Collected below are the maximum zone-centre phonon frequency without LO shift, mean nearest-neighbour distance and minimum optical phonon frequency of 12 crystals of three elements, obtained from r2SCAN+D3(BJ)-ATM calculations carried out with the unnamed code.

| crystal | structure | max. phonon at Γ, no LO shift (cm⁻¹) | mean nearest-neighbour distance (Å) | min. optical phonon at Γ (cm⁻¹) |
|---|---|---|---|---|
| MgGeO3 | R-3 | 719.4 | 1.89 | 206.18 |
| MgSiAs2 | I-42d | 397.8 | 2.41 | 84.43 |
| AlCuO2 | P6_3/mmc | 868.6 | 1.87 | 76.21 |
| GaInS2 | R3m | 329.5 | 2.43 | 59.40 |
| Zn2SeS | P3m1 | 338.2 | 2.36 | 46.55 |
| Cs2SeBr6 | Fm-3m | 211.6 | 2.86 | 42.06 |
| SbI3Cl8 | P-1 | 356.3 | 2.43 | 40.41 |
| K5CuSb2 | R-3m | 248.3 | 3.13 | 38.94 |
| Cd4SeS3 | P3m1 | 297.4 | 2.55 | 29.32 |
| ZrTiO4 | I-4m2 | 667.7 | 1.98 | -145.87 |
| YNbO4 | P-4m2 | 664.1 | 2.09 | -203.89 |
| ScBN2 | R-3m | 760.1 | 1.98 | -536.22 |

Where the maximum zone-centre phonon frequency without LO shift is higher, the mean nearest-neighbour distance is usually smaller. A comparison of MgSiAs2 with Zn2SeS runs the other way. With 397.8 cm⁻¹ against 338.2 cm⁻¹, the maximum zone-centre phonon frequency without LO shift of MgSiAs2 is higher, while its mean nearest-neighbour distance, 2.41 Å against 2.36 Å, is larger. The largest mean nearest-neighbour distance in the table, 3.13 Å, belongs to K5CuSb2, whereas AlCuO2 has the smallest, 1.87 Å. Negative values in this table are the conventional way of reporting imaginary phonon frequencies. Wherever one appears, the structure in this form is not stable.